## Calculated density and volume per atom of crystals of space group R-3m

For 6 crystals of space group R-3m, the density and volume per atom were calculated with revPBE+D3(BJ), using VASP 6.6.1, and are collected in the table below. The mean atomic mass is simply worked out from the formula, not obtained from the calculations.

```
crystal  density (g/cm³)  mean atomic mass (u)  volume per atom (Å³)
As                   6.2                  74.9                 20.14
S                    3.3                  32.1                 16.10
SnO2                 6.5                  50.2                 12.77
Sb                   7.0                 121.8                 28.82
CoPtO2              11.6                  71.5                 10.26
BiTe                 9.0                 168.3                 31.12
```

The mean atomic mass mostly follows the volume per atom: crystals with a larger volume per atom generally show a higher mean atomic mass. The trend does not hold for S and CoPtO2. Although S has the larger volume per atom, 16.10 Å³ compared with 10.26 Å³, its mean atomic mass of 32.1 u is lower than that of CoPtO2, 71.5 u. The volume per atom ranges from 10.26 Å³ for CoPtO2 to 31.12 Å³ for BiTe.